Table of density of states near the Fermi level and Fermi velocity for crystals of space group I4/mmm

This file holds density of states near the Fermi level and Fermi velocity for 9 crystals of space group I4/mmm. The values come from PBEsol calculations run in FLEUR MaX-R8.1. The crystal structures were relaxed with PBE before these calculations. The mean atomic mass is given by the formula of each crystal. It is not a result of the calculations.

| crystal | mean atomic mass (u) | DOS within 0.2 eV of the Fermi level (states/eV per atom) | mean Fermi velocity (×10⁵ m/s) |
|---|---|---|---|
| Ni2Pt | 104.16 | 1.638 | 2.8 |
| TaAl2Ni | 73.40 | 0.728 | 3.2 |
| PdIr2 | 163.62 | 1.325 | 3.9 |
| Cu2Ru | 76.05 | 0.846 | 4.1 |
| CoIrRu2 | 113.32 | 1.249 | 4.1 |
| ZrH2 | 31.08 | 0.217 | 4.2 |
| VSi2 | 35.70 | 0.410 | 5.0 |
| ZnPb3 | 171.74 | 0.544 | 9.3 |
| ZnCd2 | 96.73 | 0.356 | 12.9 |

Crystals with a higher Fermi velocity mostly have a lower density of states near the Fermi level. There are exceptions. The trend does not hold for CoIrRu2 and TaAl2Ni. Fermi velocity: 4.1 ×10⁵ m/s for CoIrRu2, 3.2 ×10⁵ m/s for TaAl2Ni. Density of states near the Fermi level: 1.249 states/eV per atom for CoIrRu2, 0.728 states/eV per atom for TaAl2Ni. So CoIrRu2 has the higher Fermi velocity, but its density of states near the Fermi level is higher. Among these crystals, the Fermi velocity of ZnCd2 is highest, at 12.9 ×10⁵ m/s. The Fermi velocity of Ni2Pt is lowest, at 2.8 ×10⁵ m/s.